**Mean nearest-neighbour distance, density and density of states near the Fermi level of crystals that contain platinum**

For 13 crystals that contain platinum, this entry gives mean nearest-neighbour distance, density and density of states near the Fermi level as obtained from PBEsol calculations in Quantum ESPRESSO 7.5.

```
crystal     structure  mean nearest-neighbour distance (Å)  density (g/cm³)  DOS within 0.2 eV of the Fermi level (states/eV per atom)
PtSnS4           P2/m                                2.409             6.15                                                        0.1
Al4NiCuPt2       Cmmm                                2.548             9.68                                                        0.3
NiPt3Si4           Pm                                2.369            11.12                                                        0.3
Fe2Co3Pt         Cmmm                                2.412            11.46                                                        0.8
PdPtGe2        P2_1/m                                2.486            11.61                                                        0.3
PdPtGe2        Pmc2_1                                2.484            11.61                                                        0.2
AlCuPtRu2        I4mm                                2.544            12.25                                                        1.0
Fe2PdPt          Cmmm                                2.649            12.89                                                        0.6
NiPtRu2          P3m1                                2.556            14.38                                                        1.3
CoNi3Pt4         P4mm                                2.558            16.36                                                        1.3
NiPt        CsCl type                                2.547            16.57                                                        1.6
NiPt2       CdI2 type                                2.578            18.14                                                        1.5
AgPt3            Cmmm                                2.747            18.86                                                        0.9
```

The density ranges from 6.15 g/cm³ for PtSnS4 to 18.86 g/cm³ for AgPt3. Crystals with a higher density tend to have a higher density of states near the Fermi level as well. AgPt3 runs against this tendency: its density of 18.86 g/cm³ is higher than that of NiPtRu2 (14.38 g/cm³), yet its density of states near the Fermi level, 0.9 states/eV per atom, is lower than the 1.3 states/eV per atom of NiPtRu2.